Here we have 16 crystals that contain cadmium, and for each of them the density and mean nearest-neighbour distance as calculated with MACE-MPA-0. The calculations were run in MACE. A calculation of this kind does not establish that each crystal can be made, and some of these are known only on paper.

```json
[
  {"crystal": "Cd3Ni2AgPtSn3", "structure": "Pm", "density (g/cm³)": 9.248, "mean nearest-neighbour distance (Å)": 2.69},
  {"crystal": "TbCdAs", "structure": "P-6m2", "density (g/cm³)": 8.255, "mean nearest-neighbour distance (Å)": 2.85},
  {"crystal": "TiCdCo6C2", "structure": "P4/mmm", "density (g/cm³)": 8.236, "mean nearest-neighbour distance (Å)": 2.04},
  {"crystal": "Cd3CuO4", "structure": "C2/m", "density (g/cm³)": 7.545, "mean nearest-neighbour distance (Å)": 2.19},
  {"crystal": "CdGeN2", "structure": "I-42d", "density (g/cm³)": 6.547, "mean nearest-neighbour distance (Å)": 1.99},
  {"crystal": "Ti3CdNi3Si2", "structure": "Amm2", "density (g/cm³)": 6.405, "mean nearest-neighbour distance (Å)": 2.42},
  {"crystal": "Cd3SiO5", "structure": "P4/nmm", "density (g/cm³)": 6.102, "mean nearest-neighbour distance (Å)": 1.92},
  {"crystal": "Cd2Bi2S4IBr", "structure": "Cm", "density (g/cm³)": 5.896, "mean nearest-neighbour distance (Å)": 2.67},
  {"crystal": "Cr2CdSe4", "structure": "spinel", "density (g/cm³)": 5.452, "mean nearest-neighbour distance (Å)": 2.58},
  {"crystal": "Cd2Pb2SeS3", "structure": "P3m1", "density (g/cm³)": 5.377, "mean nearest-neighbour distance (Å)": 2.70},
  {"crystal": "Mg2CdCu3O6", "structure": "R32", "density (g/cm³)": 5.194, "mean nearest-neighbour distance (Å)": 2.04},
  {"crystal": "CdCuSeS", "structure": "Pmm2", "density (g/cm³)": 5.097, "mean nearest-neighbour distance (Å)": 2.39},
  {"crystal": "Li2Cd2PN", "structure": "R3m", "density (g/cm³)": 4.897, "mean nearest-neighbour distance (Å)": 2.36},
  {"crystal": "CdCuS2", "structure": "P3m1", "density (g/cm³)": 4.593, "mean nearest-neighbour distance (Å)": 2.37},
  {"crystal": "Mg2CdO3", "structure": "P3m1", "density (g/cm³)": 4.219, "mean nearest-neighbour distance (Å)": 2.04},
  {"crystal": "MgCdSi2As2P2", "structure": "P-4", "density (g/cm³)": 3.671, "mean nearest-neighbour distance (Å)": 2.39}
]
```

Knowing the mean nearest-neighbour distance of a crystal in this table tells us little about its density. A close match in mean nearest-neighbour distance does not guarantee one in density. Ti3CdNi3Si2 and MgCdSi2As2P2, at 2.42 Å and 2.39 Å, have densities of 6.405 g/cm³ and 3.671 g/cm³.